Computed bulk modulus, mean nearest-neighbour distance and formation energy in crystals of two elements

This table holds 8 crystals of two elements. The bulk modulus, mean nearest-neighbour distance and formation energy shown for each were calculated with optB88-vdW in CP2K.

```
crystal    structure  bulk modulus (GPa)  mean nearest-neighbour distance (Å)  formation energy (eV/atom)
HfRu       CsCl type                 200                               2.8024                     −0.8611
HfSe2           Pa-3                  89                               2.7082                     −1.1201
TiRu       CsCl type                 220                               2.6647                     −0.7838
PdTe     zinc blende                  65                               2.6491                     −0.0196
SiSn     zinc blende                  52                               2.6408                      0.1741
AlRu       CsCl type                 200                               2.6019                     −0.6298
Si11Ge          Pmm2                  86                               2.3685                      0.0112
TiN        rock salt                 280                               2.1254                     −2.0293
```

No crystal in the table has a bulk modulus above that of TiN (280 GPa) or below that of SiSn (52 GPa). On the whole, formation energy falls as bulk modulus rises in this table, though not in every case.

Not every pair fits. The formation energy of TiRu is higher than that of HfSe2 (−0.7838 eV/atom against −1.1201 eV/atom), although the bulk modulus of TiRu is higher (220 GPa against 89 GPa). Averaged over the 3 crystals that contain ruthenium, the bulk modulus is 207 GPa, against 114 GPa for the rest.